### Mean nearest-neighbour distance, band gap and surface energy in a set of films with (001) faces

This table collects calculated mean nearest-neighbour distance, band gap and surface energy for 11 films with (001) faces, obtained with r2SCAN+D3(BJ)-ATM in the unnamed plane-wave code.

```
crystal	crystal structure	film	mean nearest-neighbour distance (Å)	band gap (eV)	surface energy (J/m²)
CaSO4(001)	Cmcm	10.5 Å	1.6163	6.35	0.53
ScVO4(001)	I4_1/a	7.9 Å	1.7840	2.76	0.86
TaAlO4(001)	C2/m	6.1 Å	1.8592	4.88	1.04
LaBiO4(001)	C2/c	8.3 Å	2.1269	1.19	1.17
ThGeO4(001)	I4_1/a	8.6 Å	1.8605	4.53	1.21
BeAu(001)	P2_13	4.7 Å	2.3231	0.00	1.24
Mg4VO5(001)	I4/m	6.4 Å	2.0836	0.37	1.34
YSc2N3(001)	Cmcm	7.0 Å	2.2082	0.69	1.35
LaScO3(001)	Pnma	5.6 Å	2.0942	3.94	1.45
PdGe(001)	Pnma	12.4 Å	2.4883	0.00	1.55
NbGaO4(001)	P2/c	7.4 Å	1.8873	3.09	1.63
```

Among these crystals, the surface energy is highest for NbGaO4(001) (1.63 J/m²) and lowest for CaSO4(001) (0.53 J/m²). Crystals with a larger mean nearest-neighbour distance mostly have a higher surface energy as well.

The tendency does not hold for BeAu(001) and NbGaO4(001). Although the mean nearest-neighbour distance of BeAu(001) is larger (2.3231 Å against 1.8873 Å), its surface energy is lower (1.24 J/m² against 1.63 J/m²). With a mean nearest-neighbour distance of 1.8592 Å, TaAlO4(001) is very close to NbGaO4(001) (1.8873 Å), but its surface energy of 1.04 J/m² differs clearly from the 1.63 J/m² of NbGaO4(001).